# Crystals of space group I-42m that contain oxygen compared by band gap and effective hole mass

What follows is a table of band gap and effective hole mass for 10 crystals of space group I-42m that contain oxygen, all of it calculated with PBEsol in CP2K. Before these calculations, I had relaxed the crystal structures with r2SCAN.

| crystal | band gap (eV) | hole mass (mₑ) |
|---|---|---|
| ZrAl2PbO6 | 1.75 | 0.715 |
| LaYGa2O6 | 3.48 | 0.812 |
| LaLuGa2O6 | 3.64 | 0.896 |
| BaZrAl2O6 | 2.97 | 0.946 |
| BaHfAl2O6 | 3.42 | 0.947 |
| LaScGa2O6 | 3.11 | 0.980 |
| BaAl2SnO6 | 0.90 | 0.983 |
| SrCaZr2O6 | 3.73 | 0.994 |
| BaTiAl2O6 | 1.44 | 1.097 |
| LaGa2BiO6 | 2.30 | 1.522 |

If I sort the table by band gap, SrCaZr2O6 comes out on top at 3.73 eV and BaAl2SnO6 at the bottom at 0.90 eV. There is no obvious pattern connecting the effective hole mass with the band gap in this set. Here only one element changes, going down a group, and the band gap climbs at each step: BaTiAl2O6 1.44 eV, BaZrAl2O6 2.97 eV, BaHfAl2O6 3.42 eV.

I should mention that PBEsol usually gives band gaps smaller than those found by measurement.